### Change in volume per atom and distance to the site's neighbours for a set of point defects in crystals that contain oxygen

For 11 point defects in crystals that contain oxygen, the change in volume per atom and distance to the site's neighbours were calculated with PBE, using Quantum ESPRESSO 7.5. The values are given in the table below.

```
crystal	crystal structure	defect	change in volume (%)	mean distance to neighbours (Å)
Mn3O4	I4_1/amd	16.7% Zn	-1.79	2.009
GeO2	rutile	N-doped, cell of 24 atoms	0.88	1.941
AlGaO3	R-3	Si-doped, cell of 40 atoms	1.17	1.834
HfWO5	Pmma	Nb-doped, cell of 28 atoms	1.36	1.982
Ca2WMoO8	C2	12.5% N	2.73	1.846
AlGaIn2O6	R3	Zr-doped, cell of 40 atoms	3.78	2.111
AlInCdO4	R3m	Pb-doped, cell of 28 atoms	5.63	2.226
KNbO3	R3m	8.33% Cl	8.24	2.575
Li2ZrTeO6	R3	25% Pb	10.94	2.454
MgO2	Pa-3	12.5% Cl	13.82	2.209
ZrTiPb2O6	P4mm	16.7% Cl	42.04	2.485
```

A larger distance to the site's neighbours tends to go with a larger change in volume per atom in this table. Mn3O4 with 16.7% Zn and Ca2WMoO8 with 12.5% N run against this tendency. Although Mn3O4 with 16.7% Zn has the larger distance to the site's neighbours (2.009 Å, compared with 1.846 Å for Ca2WMoO8 with 12.5% N), its change in volume per atom of -1.79 % is smaller than the 2.73 % of Ca2WMoO8 with 12.5% N. The tendency is also not followed by KNbO3 with 8.33% Cl and MgO2 with 12.5% Cl. For KNbO3 with 8.33% Cl, the distance to the site's neighbours (2.575 Å) is larger than for MgO2 with 12.5% Cl (2.209 Å), but the change in volume per atom (8.24 %) is smaller than for MgO2 with 12.5% Cl (13.82 %). The largest change in volume per atom in the table is found for ZrTiPb2O6 with 16.7% Cl (42.04 %), the smallest for Mn3O4 with 16.7% Zn (-1.79 %).